**Calculated maximum zone-centre phonon frequency without LO shift, Young's modulus, density and Poisson's ratio of crystals that contain ruthenium**

The table lists the maximum zone-centre phonon frequency without LO shift, Young's modulus, density and Poisson's ratio of 10 crystals that contain ruthenium. All values were calculated with PET-OMat-S in UPET 0.3.1.

| crystal | max. phonon at Γ, no LO shift (cm⁻¹) | Young's modulus (GPa) | density (g/cm³) | Poisson's ratio |
|---|---|---|---|---|
| Al3Cu3Ru4 (C2/m) | 344.52 | 183.07 | 8.493 | 0.33 |
| Al2Ru (I4/mmm) | 433.37 | 265.85 | 6.125 | 0.24 |
| Co2RhRu (C2/m) | 239.65 | 298.95 | 10.682 | 0.22 |
| CoNiRu2 (P-6m2) | 273.79 | 296.13 | 10.736 | 0.29 |
| TiTaCoRu (P4mm) | 281.73 | 198.84 | 11.015 | 0.34 |
| AlRu2Mo3 (P4/mmm) | 338.04 | 239.47 | 9.579 | 0.32 |
| IrRuSi4 (R-3m) | 347.19 | 129.15 | 7.224 | 0.38 |
| NiRuSi2 (P4mm) | 386.13 | 205.85 | 7.162 | 0.32 |
| NiCuRu (P3m1) | 260.04 | 238.94 | 10.014 | 0.30 |
| Zr2NiRuSi2 (R-3m) | 286.81 | 115.29 | 6.252 | 0.35 |

TiTaCoRu has the highest density in the table, at 11.015 g/cm³. Al2Ru has the lowest, at 6.125 g/cm³. Crystals with a higher maximum zone-centre phonon frequency without LO shift mostly have a lower density. The tendency has exceptions. Al3Cu3Ru4 has a higher maximum zone-centre phonon frequency without LO shift than Zr2NiRuSi2, at 344.52 cm⁻¹ against 286.81 cm⁻¹. Yet its density is higher, at 8.493 g/cm³ against 6.252 g/cm³.